### Crystals that contain aluminium and their calculated mean nearest-neighbour distance, formation energy and density

The table below contains 10 crystals that contain aluminium, together with their mean nearest-neighbour distance, formation energy and density as calculated in the unnamed plane-wave code with PBEsol.

```
crystal         structure  mean nearest-neighbour distance (Å)  formation energy (eV/atom)  density (g/cm³)
AlSb            rock salt                               2.8460                      0.0236            5.358
AlGa3In2Sb6            Cm                               2.6769                     -0.0790            5.411
GaAlSb2            Pmn2_1                               2.6488                     -0.1097            4.899
AlGa3In2Sb4As2         Cm                               2.5859                     -0.1126            5.364
AlGa3Sb4            P-4m2                               2.6494                     -0.1159            5.234
Al2InSb2As             Cm                               2.5666                     -0.1688            4.729
TiNbAl2Co8            R3m                               2.4305                     -0.2495            7.800
AlAgHg2Se4          I-42m                               2.4966                     -0.3850            6.705
AlAuS2           P6_3/mmc                               2.3119                     -0.7528            6.276
YSc3AlN5             I4mm                               2.1210                     -1.7475            4.665
```

The table shows a tendency for the mean nearest-neighbour distance to be larger in crystals whose formation energy is higher. An exception is found in GaAlSb2 and AlGa3Sb4: although the formation energy of GaAlSb2 is higher (-0.1097 eV/atom against -0.1159 eV/atom), its mean nearest-neighbour distance is smaller than that of AlGa3Sb4 (2.6488 Å against 2.6494 Å). The largest mean nearest-neighbour distance in the table belongs to AlSb, at 2.8460 Å, and the smallest to YSc3AlN5, at 2.1210 Å.